## Band gaps across crystals that contain zinc

Using GPAW and r2SCAN, the band gaps were calculated for 6 crystals that contain zinc, as listed in the table below. All calculations start from structures that had already been relaxed with LDA. The column for the mean atomic mass is taken from the formula rather than from the calculations.

```
crystal             mean atomic mass (u)  band gap (eV)
ZnTe (wurtzite)                       96          2.079
ZnSe (zinc blende)                    72          2.138
ZnO (wurtzite)                        41          1.287
Zn2AsBr (R3m)                         71          0.000
ZnSe (wurtzite)                       72          2.131
ZnS (wurtzite)                        49          3.004
```

Looking at the band gap, Zn2AsBr is at the low end of the table with 0.000 eV and ZnS at the high end with 3.004 eV. The band gap does not follow the mean atomic mass in any clear way here. The series ZnO 1.287 eV, ZnS 3.004 eV, ZnSe (wurtzite) 2.131 eV, ZnTe 2.079 eV shows no steady trend in the band gap down the group. With a mean atomic mass of 71 u, Zn2AsBr is very close to ZnSe (wurtzite) at 72 u. In band gap, however, the two are well apart, at 0.000 eV and 2.131 eV.